The table below lists the density of states near the Fermi level, formation energy and Fermi velocity of 10 crystals of space group Pmm2, as calculated with PBE in GPAW.

| crystal | DOS within 0.2 eV of the Fermi level (states/eV per atom) | formation energy (eV/atom) | mean Fermi velocity (×10⁵ m/s) |
|---|---|---|---|
| NiCu2Pt | 0.994 | -0.0494 | 2.7 |
| MnFe3 | 1.181 | 0.0409 | 2.9 |
| Al2CoNi | 0.632 | -0.3526 | 3.0 |
| PtIrW2 | 0.511 | -0.2724 | 5.2 |
| GaSbAsP | 0.395 | 0.1031 | 5.2 |
| BP2N | 0.202 | 0.3496 | 6.3 |
| BSi2N | 0.179 | 0.0524 | 8.1 |
| Mg2InAu | 0.326 | -0.2540 | 9.9 |
| Zn3In | 0.341 | 0.1097 | 11.3 |
| InCdAg2 | 0.264 | -0.0417 | 11.5 |

A higher density of states near the Fermi level is generally accompanied by a lower Fermi velocity in this table. Consider, as a counterexample, Zn3In and BP2N. The density of states near the Fermi level is 0.341 states/eV per atom for Zn3In and 0.202 states/eV per atom for BP2N, whereas the Fermi velocity is 11.3 ×10⁵ m/s and 6.3 ×10⁵ m/s, so the Fermi velocity of Zn3In is higher despite its higher density of states near the Fermi level.